For 12 point defects in crystals that contain silicon I calculated the change in volume per atom and distance to the site's neighbours with r2SCAN, using VASP 6.6.1, and the following table sets out the results.

| crystal | crystal structure | defect | change in volume (%) | mean distance to neighbours (Å) |
|---|---|---|---|---|
| Si5Sn3 | Pm | 10% B | -5.3 | 2.2408 |
| Si3Ge5Sn2 | Imm2 | 20% P | -3.0 | 2.3263 |
| Si10GeSn | Cm | 10% P | -1.4 | 2.3435 |
| Si3Sn | P2/m | 4.17% P | -0.5 | 2.4750 |
| Si4Ge7Sn | P3m1 | 6.25% P | 0.1 | 2.4992 |
| SiGe4 | C2/m | 16.7% Ga | 0.5 | 2.4237 |
| Pt4SiGe3 | Pm | 12.5% Ag | 1.6 | 2.7626 |
| Si9Ge | R3m | In-doped, cell of 30 atoms | 1.8 | 2.5518 |
| MoSi7C8 | R3m | 14.3% Ga | 2.3 | 1.9974 |
| CoSi | R3 | Bi-doped, +1.6% biaxial strain in the (111) plane, cell of 32 atoms | 2.8 | 2.6709 |
| Si3Ge5C2 | Cm | 20% Sb | 5.2 | 2.6258 |
| Al2SiO5 | Pnma | Y-doped, cell of 32 atoms | 6.7 | 2.1813 |

If there is a connection between distance to the site's neighbours and change in volume per atom in these crystals, the table does not show it clearly. At one end of the range in distance to the site's neighbours stands Pt4SiGe3 with 12.5% Ag with 2.7626 Å, at the other MoSi7C8 with 14.3% Ga with 1.9974 Å. Among the 7 crystals that contain germanium, the distance to the site's neighbours averages 2.5047 Å. Among the others it averages 2.3131 Å.